Electron affinity and ionisation energy of films with (110) faces

Here are 9 films with (110) faces, and for each one we've got the electron affinity and ionisation energy, computed with PBE+D3(BJ) using SIESTA.

| crystal | crystal structure | film | electron affinity (eV) | ionisation energy (eV) |
|---|---|---|---|---|
| Ba2AgSb(110) | Heusler | 14.8 Å | 2.148 | 2.36 |
| CaGeN2(110) | I-42d | 5.7 Å | 2.521 | 4.11 |
| Li2O(110) | antifluorite | 4.9 Å | 1.489 | 4.66 |
| SnC(110) | zinc blende | 5.3 Å, H-capped | 2.325 | 4.70 |
| Rb2KCl3(110) | – | 8 Å, Rb at the surface | 0.323 | 5.01 |
| InP(110) | zinc blende | 6.2 Å | 4.338 | 5.02 |
| KCl(110) | – | 8 Å, K at the surface | 0.738 | 5.28 |
| KNa2Cl3(110) | – | 8 Å, Na at the surface | 2.339 | 5.85 |
| AlP(110) | zinc blende | 3.9 Å | 3.658 | 5.85 |

Sorting by ionisation energy doesn't put electron affinity in any recognisable order here. If you only looked at ionisation energy, you'd call Rb2KCl3(110) (5.01 eV) and InP(110) (5.02 eV) alike. Their electron affinity of 0.323 eV and 4.338 eV says otherwise.